### Table of surface energy and mean nearest-neighbour distance for films that contain platinum

For 14 films that contain platinum I computed surface energy and mean nearest-neighbour distance at the PET-MAD-S 1.6 level in UPET. The table gives the values.

\begin{tabular}{lrrrr}
\hline
crystal & crystal structure & film & surface energy (J/m²) & mean nearest-neighbour distance (Å) \\
\hline
PdPtF6(11-20) & R-3 & 7.9 Å & 0.71 & 1.9458 \\
NiPtSi2(010) & Pmc2\_1 & 11.7 Å & 2.28 & 2.3143 \\
TiPtSi2(100) & Pmn2\_1 & 3.6 Å & 1.41 & 2.3861 \\
Li2Pt(11-20) & P6/mmm & 10.4 Å & 0.94 & 2.4650 \\
YPt2Si2(100) & P4/nmm & 8.4 Å & 1.45 & 2.5064 \\
PtTeSe(11-20) & P3m1 & 9.8 Å & 0.98 & 2.5071 \\
Cu3Pt(111) & Cu3Au type & 4.2 Å & 1.69 & 2.5472 \\
Al2Pt(100) & I4/mcm & 12.2 Å & 1.63 & 2.5581 \\
AlInPt(110) & half-Heusler & 11.0 Å & 1.10 & 2.6018 \\
ZnPtSn2(11-20) & P-3m1 & 8.8 Å & 0.89 & 2.6340 \\
PtRh(11-20) & R-3m & 9.5 Å & 2.35 & 2.6527 \\
VPt2(001) & Immm & 4.2 Å & 2.23 & 2.6983 \\
PtBiTe(001) & P2\_13 & 10.2 Å & 0.45 & 2.7110 \\
YPtSb(110) & half-Heusler & 9.2 Å & 1.19 & 2.7591 \\
\hline
\end{tabular}

The largest mean nearest-neighbour distance in the table belongs to YPtSb(110) (2.7591 Å), the smallest to PdPtF6(11-20) (1.9458 Å). I see no clear relation between the surface energy and the mean nearest-neighbour distance in this table.